We calculated the band gaps for 10 crystals of three elements, using GLLB-SC in GPAW 26.7.0, and collected the results in the table that follows. The crystal structures were relaxed beforehand with HSE06+D3, and these calculations start from those structures. The mean atomic mass isn't a result of the calculations. It follows directly from the formula.

| crystal | mean atomic mass (u) | band gap (eV) |
|---|---|---|
| Bi4P2Se3 (P-3m1) | 126.1 | 0.79 |
| Bi4Sb2Se3 (P-3m1) | 146.3 | 0.94 |
| Zr3Se5S (R3) | 77.8 | 1.23 |
| ZrSeS (P1) | 67.4 | 1.56 |
| Zr3SeS5 (R3) | 57.0 | 1.98 |
| Ga2SnI6 (R3) | 113.3 | 2.99 |
| GeSeS (P2_1/c) | 61.2 | 3.03 |
| GeSeS (Pc) | 61.2 | 3.08 |
| H3SeC4 (P2_1/c) | 16.3 | 3.67 |
| SeCO (R3m) | 35.7 | 6.38 |

Of all the crystals here, the band gap is largest for SeCO (6.38 eV) and smallest for Bi4P2Se3 (0.79 eV). Looking across the table, a higher mean atomic mass tends to come with a smaller band gap. Compare Ga2SnI6 with ZrSeS. The mean atomic mass is higher for Ga2SnI6 (113.3 u against 67.4 u), but the band gap of Ga2SnI6 is larger (2.99 eV against 1.56 eV).